Crystals of space group R-3: minimum direct gaps

Here are 8 crystals of space group R-3 with their minimum direct gaps. These values come from HSE06 calculations run in VASP 6.6.1. Before these calculations, the structures had been relaxed with a different method, r2SCAN. The mean atomic mass column needs no calculation at all, since the formula fixes it.

```
crystal    minimum direct gap (eV)  mean atomic mass (u)
LiNbO3                         5.5                  29.6
Si                             1.6                  28.1
TaNbAg2O6                      2.9                  58.6
AgPO3                          2.9                  37.4
MgHfO3                         6.8                  50.2
CaZnC2O6                       7.1                  22.5
MnSnO3                         2.4                  44.3
MgSiSe3                        1.8                  57.9
```

For these crystals, knowing the mean atomic mass doesn't tell you much about the minimum direct gap. If you sort by minimum direct gap, CaZnC2O6 comes out on top with 7.1 eV and Si at the bottom with 1.6 eV.